The transverse speed of sound, Young's modulus, elastic constant C33 and bulk modulus in this table rest on calculations with PET-MAD-S 1.6 in UPET and cover 9 crystals of space group P3m1 that contain phosphorus.

<table>
<tr><th>crystal</th><th>transverse speed of sound (km/s)</th><th>Young's modulus (GPa)</th><th>C33 (GPa)</th><th>bulk modulus (GPa)</th></tr>
<tr><td>Ga2AsP</td><td>3.07</td><td>111</td><td>159.0</td><td>71</td></tr>
<tr><td>B3P2N</td><td>6.93</td><td>355</td><td>559.0</td><td>203</td></tr>
<tr><td>AlInP2</td><td>3.16</td><td>94</td><td>152.9</td><td>72</td></tr>
<tr><td>AlIn5P6</td><td>2.72</td><td>84</td><td>138.8</td><td>67</td></tr>
<tr><td>Ga2In2BiSbP2</td><td>1.92</td><td>54</td><td>104.0</td><td>47</td></tr>
<tr><td>AlB5As2P4</td><td>5.34</td><td>245</td><td>325.5</td><td>129</td></tr>
<tr><td>Al6PN5</td><td>5.40</td><td>230</td><td>328.1</td><td>163</td></tr>
<tr><td>Ga2InAsP2</td><td>2.85</td><td>97</td><td>147.7</td><td>68</td></tr>
<tr><td>Al3In3Sb4P2</td><td>2.34</td><td>66</td><td>101.5</td><td>52</td></tr>
</table>

The Young's modulus ranges from 54 GPa for Ga2In2BiSbP2 to 355 GPa for B3P2N. In most pairs of crystals, the one with the higher Young's modulus also has the higher elastic constant C33. One exception involves AlB5As2P4 and Al6PN5. The Young's modulus of AlB5As2P4 (245 GPa) exceeds that of Al6PN5 (230 GPa), while its elastic constant C33 (325.5 GPa) is lower than that of Al6PN5 (328.1 GPa).